### Crystals that contain arsenic: maximum zone-centre phonon frequency without LO shift and density

10 crystals that contain arsenic were calculated with PBEsol in VASP. The table gives their maximum zone-centre phonon frequency without LO shift and density.

```
crystal	max. phonon at Γ, no LO shift (cm⁻¹)	density (g/cm³)
Al3GaAs2N2 (P-4m2)	539.72	4.27
In2BAsP2 (P3m1)	696.84	4.87
Al2BSbAs2 (Imm2)	588.64	4.37
AlIn2As3 (P3m1)	348.92	5.06
Li2Be2SbAs (P-6m2)	643.13	3.72
Al8As5P3 (Amm2)	420.99	3.23
RuAs2 (Pnnm)	305.59	8.38
GaIn2As3 (Imm2)	248.35	5.52
B5As2P3 (R3m)	792.68	3.98
GaIn3As2P2 (Pmm2)	325.45	5.13
```

As a rule, the entries with higher densities show lower maximum zone-centre phonon frequencies without LO shift. In2BAsP2 and Al8As5P3 go against this: In2BAsP2 has the higher density (4.87 g/cm³ against 3.23 g/cm³), yet its maximum zone-centre phonon frequency without LO shift is higher, 696.84 cm⁻¹ against 420.99 cm⁻¹.